The following lattice parameter a and formation energy values were obtained from SevenNet calculations with SevenNet-l3i5. The set comprised 14 crystals of space group I-4m2 that contain selenium. The mean atomic mass listed was obtained from the formula of each crystal.

\begin{tabular}{lrrr}
\hline
crystal & a (Å) & mean atomic mass (u) & formation energy (eV/atom) \\
\hline
CdPbSeS & 5.95 & 108 & -0.505 \\
GeSb2Se4 & 5.75 & 90 & -0.176 \\
CdHg2Te2Se & 4.63 & 141 & -0.277 \\
Cd2PbSe2S & 4.41 & 104 & -0.540 \\
MgHg2Te2Se & 4.61 & 127 & -0.410 \\
GeBi2Se4 & 5.86 & 115 & -0.247 \\
BeCd2Se2S & 4.02 & 71 & -0.655 \\
MgCd2Se2S & 4.29 & 73 & -0.833 \\
AgSbTeSe & 5.99 & 109 & -0.062 \\
GeBi2Te2Se2 & 6.10 & 129 & -0.156 \\
BeHg2Te2Se & 4.32 & 124 & -0.229 \\
Zn5TeSe4 & 4.12 & 77 & -0.660 \\
Cd5Te4Se & 4.63 & 115 & -0.499 \\
GeSb2Te2Se2 & 6.00 & 104 & -0.102 \\
\hline
\end{tabular}

Of all entries, GeBi2Te2Se2 had the largest lattice parameter a (6.10 Å) and BeCd2Se2S the smallest (4.02 Å). As a rule, where the lattice parameter a was larger, the formation energy was higher too. The trend did not hold for CdPbSeS compared with BeHg2Te2Se. Although CdPbSeS had the larger lattice parameter a (5.95 Å versus 4.32 Å), its formation energy (−0.505 eV/atom) was lower than that of BeHg2Te2Se (−0.229 eV/atom). CdPbSeS (5.95 Å) and AgSbTeSe (5.99 Å) were nearly equal in lattice parameter a. The formation energy, however, was −0.505 eV/atom for CdPbSeS and −0.062 eV/atom for AgSbTeSe.